### Mean nearest-neighbour distance and density in crystals of two elements, computed values

We ran r2SCAN calculations in VASP for 13 crystals of two elements. The table shows the resulting mean nearest-neighbour distance and density. The mean atomic mass does not come from the calculations. You can get it from the formula alone.

\begin{tabular}{lrrrr}
\hline
crystal & structure & mean atomic mass (u) & mean nearest-neighbour distance (Å) & density (g/cm³) \\
\hline
Pd7Se2 & P2\_1/c & 100.32 & 2.470 & 10.503 \\
Si5Ge & P-3m1 & 35.51 & 2.365 & 2.873 \\
LiPt2 & cubic Laves & 132.37 & 2.759 & 13.128 \\
Cd2Pb & antifluorite & 144.01 & 3.046 & 8.248 \\
PtMo & WC type & 145.52 & 2.774 & 15.812 \\
AlAg & R-3m & 67.43 & 2.790 & 6.834 \\
Zr2Pd & I4/mmm & 96.29 & 2.902 & 7.985 \\
Y2B & R-3m & 62.87 & 2.595 & 3.926 \\
InCu2 & P-3m1 & 80.64 & 2.589 & 8.555 \\
HfC & zinc blende & 95.25 & 2.174 & 9.996 \\
BaPb2 & CdI2 type & 183.91 & 3.249 & 8.039 \\
HfHg2 & cubic Laves & 193.22 & 2.994 & 15.003 \\
Nb15Sn & Pm-3m & 94.52 & 2.839 & 8.622 \\
\hline
\end{tabular}

Compare the mean atomic mass and density columns. Mostly, where the mean atomic mass is higher, the density is higher too. The trend is not strict. For BaPb2 the mean atomic mass is 183.91 u, for Pd7Se2 it is 100.32 u. So BaPb2 has the higher mean atomic mass. But the density of BaPb2 (8.039 g/cm³) is lower than that of Pd7Se2 (10.503 g/cm³). BaPb2 has the heavier atoms, but it is the less dense crystal. The reason is the space per atom. It is 37.99 Å³ for BaPb2 and 15.86 Å³ for Pd7Se2. Density is mean atomic mass over volume per atom. Cd2Pb and HfC are also an exception. Cd2Pb has the higher mean atomic mass (144.01 u against 95.25 u). But its density is lower: 8.248 g/cm³ against 9.996 g/cm³. Cd2Pb is less dense than HfC because its atoms take up more room (28.99 Å³ against 15.82 Å³). This outweighs their higher mass. Density is mean atomic mass divided by volume per atom.